### Table of maximum atomic spin moment and layer spacing for sheets that contain sulfur

The table below lists the maximum atomic spin moment and layer spacing of 6 sheets that contain sulfur. All values were calculated with r2SCAN+rVV10 in VASP.

```json
[
  {"crystal": "CrSBr", "max. spin moment of an atom (μB)": 3.1, "layer spacing (Å)": 8.0159},
  {"crystal": "VSnS4", "max. spin moment of an atom (μB)": 1.2, "layer spacing (Å)": 5.7291},
  {"crystal": "MnPS3", "max. spin moment of an atom (μB)": 4.4, "layer spacing (Å)": 6.4790},
  {"crystal": "CrPS4", "max. spin moment of an atom (μB)": 3.0, "layer spacing (Å)": 6.1795},
  {"crystal": "CrCoS2Br2", "max. spin moment of an atom (μB)": 3.0, "layer spacing (Å)": 7.9894},
  {"crystal": "CoC2S2N2", "max. spin moment of an atom (μB)": 0.9, "layer spacing (Å)": 5.7632}
]
```

Broadly, the layer spacing follows the maximum atomic spin moment: a larger maximum atomic spin moment mostly goes with a larger layer spacing. One exception is VSnS4. Its maximum atomic spin moment is larger than that of CoC2S2N2 (1.2 μB against 0.9 μB), yet its layer spacing is smaller (5.7291 Å against 5.7632 Å). The largest maximum atomic spin moment in the table belongs to MnPS3 (4.4 μB). The smallest maximum atomic spin moment belongs to CoC2S2N2 (0.9 μB).